Calculations with MACE-MPA-0+D3(BJ) in MACE 0.3.16 were carried out for 9 crystals of space group P1 that contain arsenic. The table lists the resulting formation energy, lattice parameter c and mean nearest-neighbour distance.

```
crystal        formation energy (eV/atom)   c (Å)  mean nearest-neighbour distance (Å)
Be2SiGeAs2P2                      -0.2546  6.3940                                2.199
Be2SiGeAs3P                       -0.2119  6.4767                                2.215
Hf4As2BrClO4                      -2.3099  6.0599                                2.258
Al3Ga2InAs4P2                     -0.3779  6.9559                                2.408
Al2GaSbAsP                        -0.3180  7.0264                                2.416
Hg2GeSnAsP3                        0.0562  6.9601                                2.419
Al4Ga2Sb3AsP2                     -0.2666  7.1010                                2.431
Al6GaInAs8                        -0.3724  8.0879                                2.458
AlGa5Sb2As4                       -0.2446  9.2043                                2.489
```

In most cases, the crystals with the larger mean nearest-neighbour distance also showed the larger lattice parameter c. Against the tendency, Hf4As2BrClO4 shows a larger mean nearest-neighbour distance than Be2SiGeAs2P2 (2.258 Å vs. 2.199 Å), while its lattice parameter c is smaller (6.0599 Å vs. 6.3940 Å).

Of the entries, 5 contain gallium. Their mean lattice parameter c was 7.6751 Å, against 6.4727 Å for the others. The largest lattice parameter c in the table belonged to AlGa5Sb2As4, at 9.2043 Å, and the smallest to Hf4As2BrClO4, at 6.0599 Å.